## Band gaps of crystals of space group P3m1

The table lists the band gaps of 12 crystals of space group P3m1, calculated with r2SCAN in the unnamed plane-wave code. Mean atomic mass comes from the formula, not from the calculations.

```
crystal,mean atomic mass (u),band gap (eV)
MgBe2Te3,70.85,2.3
ZnCdO2,52.45,0.4
SiC,20.05,0.0
Ga4AsP3,55.84,1.4
ZrSeS,67.42,1.0
Cd2SeS,83.96,1.2
SiGe5,65.21,0.6
MgO,20.15,4.3
Si3Ge,39.22,0.6
Cd2S,85.63,0.3
GaN,41.87,0.0
GaIn2P3,65.38,0.9
```

In this table, band gap and mean atomic mass show no clear relation.